For 9 point defects in crystals that contain zinc, we worked out the change in volume per atom, distance to the site's neighbours, maximum gap near the Fermi level and substitution energy. The method was PBE, and the program was VASP. The table shows the values.

```
crystal     crystal structure                                                                defect  change in volume (%)  mean distance to neighbours (Å)  max. gap near the Fermi level (eV)  substitution energy (eV)
ZnSnO3                    R-3                                            Al-doped, cell of 40 atoms                  -2.1                           1.9578                               1.416                     -1.49
Cu2ZnSnSe4              I-42m                                            Ge-doped, cell of 32 atoms                  -1.5                           2.4782                               0.260                      0.30
ZnTe              zinc blende                                            Ag-doped, cell of 32 atoms                   0.4                           2.7558                               0.981                      1.17
Mg2Zn3O5                   Cm                                            Ga-doped, cell of 30 atoms                   0.9                           1.9129                               1.432                     -0.02
ZnSiN2                   P3m1  Bi-doped, +1.2% biaxial strain in the (0001) plane, cell of 36 atoms                   1.0                           2.1593                               1.091                      4.13
Mg4ZnO5                  R-3m                                            Au-doped, cell of 40 atoms                   2.7                           2.2997                               0.621                      7.55
Zn3Se2S                  P3m1                                            Br-doped, cell of 24 atoms                   3.3                           2.7059                               1.179                      1.34
MgZnAl4O8                  Cm                                            In-doped, cell of 28 atoms                   3.5                           2.1952                               2.924                      3.14
MgZnO2                 P4/mmm     Bi-doped, +3% biaxial strain in the (001) plane, cell of 32 atoms                   4.4                           2.3365                               1.081                      3.86
```

The change in volume per atom is largest for Bi-doped MgZnO2, at 4.4 %. It is smallest for Al-doped ZnSnO3, at -2.1 %. There is a trend in the table. Crystals with a higher substitution energy tend to have a larger change in volume per atom. The trend does not hold for Bi-doped ZnSiN2 and Br-doped Zn3Se2S. Bi-doped ZnSiN2 has a substitution energy of 4.13 eV and Br-doped Zn3Se2S one of 1.34 eV. Still, the change in volume per atom of Bi-doped ZnSiN2 is smaller: 1.0 % against 3.3 %. The 4 crystals that contain magnesium have a mean change in volume per atom of 2.9 %. For the rest, the mean is 0.2 %. Each defect is neutral. Its energy is for atoms taken from or given to the pure elements.